For 11 crystals that contain titanium, densities of states near the Fermi level were calculated with VASP at the PBE level, and the results are collected below. Relaxation of the structures had been done with PBEsol before this step. The column of mean atomic masses follows from each formula and needs no calculation.

```
crystal             DOS within 0.2 eV of the Fermi level (states/eV per atom)  mean atomic mass (u)
TiNbC (P3m1)                                                              1.0                    51
TiMoN (I4_1md)                                                            0.8                    53
TiRu2W (P4/mmm)                                                           0.7                   108
Ti3PtSi4 (Pm)                                                             0.6                    56
Ti4Si3Ge (P2/m)                                                           0.5                    44
Ti2PtIrSi4 (Pm)                                                           0.4                    74
Ti2NbCN2 (I4mm)                                                           0.3                    38
La2TiCuS6 (Fm-3m)                                                         0.3                    58
TiW2CN2 (P-6m2)                                                           0.2                    76
Sr2TiNbO6 (P4/mmm)                                                        0.2                    41
TiSnS4 (Cmmm)                                                             0.1                    49
```

Ranked by density of states near the Fermi level, TiNbC stands at the top with 1.0 states/eV per atom and TiSnS4 at the bottom with 0.1 states/eV per atom. No clear connection between density of states near the Fermi level and mean atomic mass appears in these results.